Crystals of the NiAs type with their computed lattice parameter c, Fermi velocity, density of states near the Fermi level and volume per atom

The table below lists the lattice parameter c, Fermi velocity, density of states near the Fermi level and volume per atom of 14 crystals of the NiAs type. All values were calculated with r2SCAN in the unnamed code.

```
crystal,c (Å),mean Fermi velocity (×10⁵ m/s),DOS within 0.2 eV of the Fermi level (states/eV per atom),volume per atom (Å³)
PtGe,5.3829,8.36,0.4,17.124
CuBi,5.1611,8.79,0.4,21.272
NbPt,5.3525,3.83,0.9,18.973
TiTe,7.1757,2.11,0.7,21.343
ZnTe,6.6597,5.02,0.3,23.713
AlSn,5.5335,11.09,0.4,23.501
TiSe,6.7425,2.48,0.6,17.155
CuPt,4.7327,2.76,1.2,15.075
AlSb,6.3083,8.49,0.3,23.358
ThSi,7.3872,3.86,0.7,28.511
GaSn,5.8665,11.37,0.4,23.993
GePb,7.6341,10.25,0.6,26.418
CrTe,6.4381,4.16,0.4,23.741
CoAs,4.9825,5.08,0.6,13.448
```

There is a general tendency for a larger lattice parameter c to go with a larger volume per atom. Do not expect it to hold for every pair. The trend does not hold for TiTe compared with GaSn. Although TiTe has the larger lattice parameter c, 7.1757 Å against 5.8665 Å, its volume per atom of 21.343 Å³ is smaller than the 23.993 Å³ of GaSn. TiSe is another exception. Its lattice parameter c is larger than that of AlSn (6.7425 Å against 5.5335 Å), yet its volume per atom, at 17.155 Å³, is smaller than the 23.501 Å³ of AlSn. The lattice parameter c barely separates ZnTe from TiSe, 6.6597 Å against 6.7425 Å, while the volume per atom does: 23.713 Å³ for ZnTe and 17.155 Å³ for TiSe.